### Summary of formation energy and volume per atom for crystals that contain silver

Listed are 15 crystals that contain silver with their formation energy and volume per atom, as calculated by PBE in VASP. The mean atomic mass is not a result of the calculations but follows from the formula.

| crystal | structure | mean atomic mass (u) | formation energy (eV/atom) | volume per atom (Å³) |
|---|---|---|---|---|
| K2GaAgF6 | Fm-3m | 37.0 | -2.420 | 16.3 |
| Ca3Ag | Cu3Au type | 57.0 | -0.046 | 32.4 |
| InAg2AsO4 | I-42m | 58.7 | -0.755 | 16.9 |
| AlCoAg | I4mm | 64.6 | -0.082 | 14.0 |
| In2CuAgS4 | I-4 | 66.2 | -0.456 | 23.5 |
| Ag2As2TeSe2S3 | Cm | 74.7 | 0.010 | 28.7 |
| TiAg | C2/m | 77.9 | 0.079 | 17.3 |
| AlCu2Ag3 | P2/m | 79.6 | 0.020 | 15.4 |
| AlCo5Ag6 | P3m1 | 80.7 | 0.246 | 14.9 |
| Zr2Ag | Fd-3m | 96.8 | 0.040 | 21.6 |
| Co8Ag3Ir3 | P3m1 | 98.0 | 0.204 | 13.4 |
| CoAg2Sn | Pm | 98.3 | 0.180 | 17.4 |
| NiCuAg4Sn2 | Pmm2 | 98.9 | 0.040 | 17.5 |
| Ag3Sn | Cu3Au type | 110.6 | -0.004 | 19.4 |
| Cd2AgAuAs2 | R3m | 113.3 | 0.039 | 22.3 |

Crystals with a higher mean atomic mass tend to have a higher formation energy as well, though not without exceptions. One departure from this is found for Ag3Sn compared with TiAg. The mean atomic mass is higher for Ag3Sn (110.6 u against 77.9 u), but the formation energy is lower (-0.004 eV/atom against 0.079 eV/atom).

The tendency is also broken by Cd2AgAuAs2 and AlCo5Ag6: the mean atomic mass is higher for Cd2AgAuAs2 (113.3 u) than for AlCo5Ag6 (80.7 u), yet the formation energy of Cd2AgAuAs2, 0.039 eV/atom, is lower than the 0.246 eV/atom found for AlCo5Ag6. At the ends of the range of the formation energy stand AlCo5Ag6 (0.246 eV/atom) and K2GaAgF6 (-2.420 eV/atom).